Results for crystals that contain nickel: densities of states near the Fermi level

Calculations with WC in Quantum ESPRESSO yield the densities of states near the Fermi level for 10 crystals that contain nickel. These values make up the table. The structures used here come from an earlier relaxation with PBE. Unlike the other columns, the mean atomic mass requires no calculation beyond the formula.

```
crystal         structure  mean atomic mass (u)  DOS within 0.2 eV of the Fermi level (states/eV per atom)
NiPtGe2            P2_1/m                  99.8                                                       0.38
CoNi2Sn6            P-3m1                  98.7                                                       0.46
NiPtSi       half-Heusler                  94.0                                                       0.62
FeNi2Pt              P4mm                  92.1                                                       1.20
Al2NiAgRu            I4mm                  64.3                                                       0.50
Co2NiCu3           P4/mmm                  61.2                                                       1.10
Nb2Ni2Si3Ge            Pm                  57.5                                                       0.46
Fe5Co4Ni           P4/mmm                  57.4                                                       0.87
FeNi3Si2            P-3m1                  48.0                                                       0.58
CoNiMoSi6            I4mm                  42.5                                                       0.33
```

- Sorting the crystals by mean atomic mass leaves their densities of states near the Fermi level without a recognizable pattern.
- Nb2Ni2Si3Ge and Fe5Co4Ni have nearly the same mean atomic mass, 57.5 u and 57.4 u. Their densities of states near the Fermi level differ clearly, at 0.46 states/eV per atom and 0.87 states/eV per atom.
- Of all crystals in the table, FeNi2Pt has the highest density of states near the Fermi level, at 1.20 states/eV per atom. The lowest density of states near the Fermi level belongs to CoNiMoSi6, at 0.33 states/eV per atom.
- For the 3 crystals that contain iron, the mean density of states near the Fermi level is 0.88 states/eV per atom. It is 0.55 states/eV per atom for all other crystals.